Crystals of two elements: Young's modulus, elastic constant C33 and volume per atom

Here we have 6 crystals of two elements, and the table gives their Young's modulus, elastic constant C33 and volume per atom as we calculate them with r2SCAN+D3(BJ) in VASP 6.6.1.

| crystal | Young's modulus (GPa) | C33 (GPa) | volume per atom (Å³) |
|---|---|---|---|
| NiO2 (P6_3mc) | 128.1 | 50 | 9.7 |
| LiBr (wurtzite) | 19.6 | 34 | 24.3 |
| LiI (wurtzite) | 15.0 | 28 | 32.0 |
| PtS2 (CdI2 type) | 89.0 | 26 | 18.5 |
| AuI (P4_2/ncm) | 18.4 | 25 | 32.4 |
| AuCl (P4_2/ncm) | 17.8 | 23 | 24.4 |

AuI has the largest volume per atom in the table, 32.4 Å³, and NiO2 has the smallest, 9.7 Å³. The table shows a clear tendency. Crystals whose Young's modulus is higher mostly have a volume per atom that is smaller. Compare AuI with LiI. With 18.4 GPa against 15.0 GPa, AuI has the higher Young's modulus, yet its volume per atom of 32.4 Å³ comes out larger than the 32.0 Å³ we find for LiI.